Computed mean nearest-neighbour distance and formation energy of crystals of two elements

The table below covers 11 crystals of two elements. Its columns give the mean nearest-neighbour distance and formation energy. None of these values was measured. They come from LDA calculations in GPAW 26.7.0. Mean atomic mass comes straight from the chemical formula, not from the calculations.

```
crystal   structure  mean nearest-neighbour distance (Å)  formation energy (eV/atom)  mean atomic mass (u)
SiB4           R-3m                                1.825                      0.2471                  14.3
NiO2       P6_3/mmc                                1.842                     -0.9676                  30.2
HfO2       fluorite                                2.163                     -3.8496                  70.2
AuO2       I4_1/amd                                2.018                      0.1344                  76.3
GaAg      CsCl type                                2.761                      0.0353                  88.8
GeSn           P2/c                                2.713                      0.1067                  95.7
TaAl      CsCl type                                2.746                      0.0926                 104.0
Cd6Mo         Fm-3m                                2.912                      0.1233                 110.1
Ta2N       I4_1/amd                                2.124                     -1.1213                 125.3
Sr2Bi        I4/mmm                                3.359                     -0.8433                 128.1
NbW3     Cu3Au type                                2.834                      0.5045                 161.1
```

In most cases a higher mean atomic mass goes with a larger mean nearest-neighbour distance. The tendency does not always hold. For Ta2N the mean atomic mass is 125.3 u, for GaAg it is 88.8 u. The mean nearest-neighbour distance of Ta2N is 2.124 Å, which is smaller than the 2.761 Å of GaAg. Sr2Bi has the largest mean nearest-neighbour distance in the table, at 3.359 Å. SiB4 has the smallest mean nearest-neighbour distance, at 1.825 Å.